## Calculated electron affinity and minimum direct gap for films that contain cadmium

The table below lists the electron affinity and minimum direct gap of 8 films that contain cadmium, all calculated with HSE06@PBE in GPAW 26.7.0. The structures used here were not relaxed with the same method: they had been relaxed with PBEsol beforehand.

| crystal | crystal structure | film | electron affinity (eV) | minimum direct gap (eV) |
|---|---|---|---|---|
| CdS(110) | zinc blende | 14.4 Å | 4.27 | 2.4 |
| Zn2CdO3(010) | Imm2 | 20.0 Å | 5.74 | 1.7 |
| SrCd2As2(10-11) | P-3m1 | 6.8 Å | 2.85 | 1.4 |
| CdSe(110) | zinc blende | 6.5 Å | 3.89 | 2.3 |
| CdHgS2(10-10) | P6_3mc | 3.6 Å | 3.96 | 2.2 |
| MgCdSeS(11-20) | P3m1 | 16.7 Å | 3.87 | 3.0 |
| Zn2CdSeS2(100) | Imm2 | 7.9 Å | 3.63 | 2.9 |
| MgCd2S3(11-20) | P3m1 | 6.1 Å | 3.52 | 3.1 |

The electron affinity is largest for Zn2CdO3(010), at 5.74 eV, and smallest for SrCd2As2(10-11), at 2.85 eV. In this table the electron affinity and the minimum direct gap show no clear relation to each other. Compare CdSe(110) and MgCdSeS(11-20). The electron affinity hardly differs (3.89 eV against 3.87 eV), while the minimum direct gap differs clearly (2.3 eV against 3.0 eV).